This table lists the densities of states near the Fermi level of 13 crystals of space group P4/mmm, which I calculated with optB86b-vdW in VASP. The structures used here had already been relaxed with r2SCAN. Unlike the other columns, the mean atomic mass needs no calculation beyond the formula.

| crystal | DOS within 0.2 eV of the Fermi level (states/eV per atom) | mean atomic mass (u) |
|---|---|---|
| Nb5Co4W | 1.13 | 88.41 |
| V3Cr5 | 0.62 | 51.60 |
| Zr4AgAu | 0.61 | 111.62 |
| Mg3Cu2P2S | 0.43 | 36.75 |
| ZrTiN2 | 0.42 | 41.78 |
| Hg3SnTe2S2 | 0.39 | 129.97 |
| Mg3Ag2P2S | 0.37 | 47.83 |
| BaTa2PbO6 | 0.35 | 80.24 |
| LiBi | 0.33 | 107.96 |
| Al4GaIr5 | 0.31 | 113.88 |
| Sr2NbFeO6 | 0.29 | 42.00 |
| BaSrTa2O6 | 0.25 | 68.28 |
| BaCaTa2O6 | 0.24 | 63.53 |

I could not find a clear link between the density of states near the Fermi level and the mean atomic mass in these data. The 4 crystals that contain oxygen have a mean density of states near the Fermi level of 0.28 states/eV per atom, the others one of 0.51 states/eV per atom. The density of states near the Fermi level ranges from 0.24 states/eV per atom for BaCaTa2O6 up to 1.13 states/eV per atom for Nb5Co4W. For V3Cr5 I get a density of states near the Fermi level of 0.62 states/eV per atom and for Zr4AgAu one of 0.61 states/eV per atom, nearly the same. The mean atomic mass, however, is 51.60 u for V3Cr5 and 111.62 u for Zr4AgAu.